Using the unnamed code, the distance to the site's neighbours and maximum gap near the Fermi level were calculated at the r2SCAN level for 10 indium-doped crystals that contain selenium, and the values are summarised in the following table.

| crystal | crystal structure | defect | mean distance to neighbours (Å) | max. gap near the Fermi level (eV) |
|---|---|---|---|---|
| ZnCd3SeS3 | Ima2 | In-doped, cell of 32 atoms | 2.5861 | 1.2 |
| GeSe2 | I-42d | In-doped, cell of 48 atoms | 2.5888 | 1.9 |
| Cd2TeSe | P-4m2 | In-doped, cell of 32 atoms | 2.8190 | 0.7 |
| Zn3Cd2Se4S | R3m | In-doped, cell of 40 atoms | 2.6096 | 1.0 |
| ZnCd4Te4Se | I-4m2 | In-doped, cell of 50 atoms | 2.8895 | 1.0 |
| ZnH4SeN2 | P2_1 | In-doped, cell of 32 atoms | 2.3711 | 1.9 |
| Zn3Ga2Se6 | R3 | In-doped, cell of 33 atoms | 2.7075 | 1.5 |
| Pb5Te3Se2 | R-3m | In-doped, cell of 30 atoms | 3.0368 | 0.4 |
| ZnCu2SiSe4 | I-4 | In-doped, cell of 32 atoms | 2.7035 | 0.8 |
| SnPbSeS | R3m | In-doped, cell of 28 atoms | 2.9607 | 0.3 |

Separating the table into the 3 crystals that contain tellurium and the others gives mean maximum gaps near the Fermi level of 0.7 eV and 1.2 eV respectively. A larger maximum gap near the Fermi level is, on the whole, accompanied by a smaller distance to the site's neighbours. This tendency is not without exceptions. In-doped Zn3Ga2Se6 has a larger maximum gap near the Fermi level than In-doped Zn3Cd2Se4S (1.5 eV against 1.0 eV), yet its distance to the site's neighbours is larger (2.7075 Å against 2.6096 Å).